For 15 crystals that contain ruthenium, the densities of states near the Fermi level given here were obtained from HISS calculations carried out with the unnamed plane-wave code. Unlike the other columns, the mean atomic mass is derived from the formula rather than calculated.

| crystal | structure | DOS within 0.2 eV of the Fermi level (states/eV per atom) | mean atomic mass (u) |
|---|---|---|---|
| RuO2 | rutile | 0.090 | 44 |
| IrRu3 | P6_3/mmc | 0.636 | 124 |
| NbRu3 | P6_3/mmc | 0.789 | 99 |
| Ti5Ru3 | P4/mmm | 0.490 | 68 |
| Ru3Mo | P6_3/mmc | 0.752 | 100 |
| Ru3W | P6_3/mmc | 0.834 | 122 |
| Ba2SrRuSe6 | R-3 | 0.400 | 94 |
| AlRu | CsCl type | 0.550 | 64 |
| Al2Ru | Cmcm | 0.219 | 52 |
| Ti3Ru2W | P4/mmm | 0.427 | 88 |
| RuSn2 | I4/mcm | 0.422 | 113 |
| Ru4SiGe | P4/mmm | 0.802 | 84 |
| Al7Ru | Cmmm | 0.372 | 36 |
| Ti2RuMoN2 | Imm2 | 0.226 | 53 |
| Cu2Ru | CdI2 type | 0.439 | 76 |

At one end of the range stands Ru3W, whose density of states near the Fermi level of 0.834 states/eV per atom is the highest in the table, and at the other end RuO2, with 0.090 states/eV per atom. The mean atomic mass and the density of states near the Fermi level tend to rise together: where the mean atomic mass is higher, the density of states near the Fermi level is mostly higher too. This is not without exceptions. Ba2SrRuSe6, whose mean atomic mass of 94 u is higher than that of AlRu (64 u), has a density of states near the Fermi level of 0.400 states/eV per atom, which is lower than the 0.550 states/eV per atom of AlRu. A further exception concerns RuSn2 and Ru4SiGe: RuSn2 has the higher mean atomic mass of the two, 113 u against 84 u, yet its density of states near the Fermi level is lower than that of Ru4SiGe, with 0.422 states/eV per atom compared with 0.802 states/eV per atom.